Calculated distance to the site's neighbours, density of states near the Fermi level and change in volume per atom of point defects in crystals that contain aluminium

This step of the workflow collects the distance to the site's neighbours, density of states near the Fermi level and change in volume per atom of 12 point defects in crystals that contain aluminium, each calculated with PBEsol using Quantum ESPRESSO.

```
crystal     crystal structure                      defect  mean distance to neighbours (Å)  DOS within 0.4 eV of the Fermi level (states/eV per atom)  change in volume (%)
ZrAl3                  I4/mmm  Sc-doped, cell of 32 atoms                            2.887                                                      0.263                   0.1
LiAl2AgPd4               R-3m                    12.5% Cd                            2.862                                                      0.350                   1.3
TiAlNiRu                 P4mm                      25% Sc                            2.792                                                      0.387                   1.7
CaAl2             cubic Laves  Si-doped, cell of 24 atoms                            2.790                                                      0.483                  −1.2
ZnAl6Pd                  Pmmm                      25% Au                            2.773                                                      0.338                   0.8
Al10WMo                  P312  Zn-doped, cell of 36 atoms                            2.771                                                      0.207                  −0.1
Al7Cu2Ru5              P4/mmm                    14.3% Ge                            2.738                                                      0.437                   0.5
Al4CuPt                  R-3m  Si-doped, cell of 24 atoms                            2.716                                                      0.333                  −0.8
Al2Ni               CdI2 type                    12.5% Cd                            2.639                                                      0.447                   3.6
SrAl2InAs                P3m1   P-doped, cell of 30 atoms                            2.570                                                      0.384                  −0.8
Al5Ni2                 I4/mmm                      20% Zn                            2.520                                                      0.378                  −1.6
Hf4AlN3              P6_3/mmc                     16.7% C                            2.237                                                      0.246                   1.1
```

At 0.483 states/eV per atom, the density of states near the Fermi level of Si-doped CaAl2 is the highest in this set, while Zn-doped Al10WMo has the lowest density of states near the Fermi level, 0.207 states/eV per atom. Knowing the change in volume per atom of a crystal in this set says little about its density of states near the Fermi level.